For 7 crystals of space group P6_3mc that contain copper I computed formation energy, lattice parameter a and density at the PBEsol level in the unnamed plane-wave code. The table gives the values.

| crystal | formation energy (eV/atom) | a (Å) | density (g/cm³) |
|---|---|---|---|
| CaCuBi | -0.50 | 4.592 | 7.542 |
| MnInCu4 | 0.06 | 4.870 | 8.769 |
| CuCNO | -0.09 | 3.184 | 3.665 |
| CuSeCN | 0.30 | 3.985 | 3.654 |
| CuSiSN | 0.49 | 3.738 | 3.042 |
| CuCSN | 0.16 | 3.758 | 3.041 |
| CuGeSN | 0.67 | 3.776 | 3.865 |

I find the largest lattice parameter a for MnInCu4 (4.870 Å) and the smallest for CuCNO (3.184 Å). In most cases I see a larger lattice parameter a go along with a higher density. An exception is CuCNO: its density (3.665 g/cm³) is higher than that of CuCSN (3.041 g/cm³), yet its lattice parameter a (3.184 Å) is smaller than that of CuCSN (3.758 Å). With densities of 3.665 g/cm³ and 3.654 g/cm³, CuCNO and CuSeCN are nearly alike in this respect, but not in lattice parameter a, which is 3.184 Å and 3.985 Å. When only one element is replaced by the next heavier one in its group, the lattice parameter a does not change in one direction: CuCSN 3.758 Å, CuSiSN 3.738 Å, CuGeSN 3.776 Å. Averaged over the 3 crystals that contain carbon, the lattice parameter a is 3.642 Å, against 4.244 Å for the remaining ones.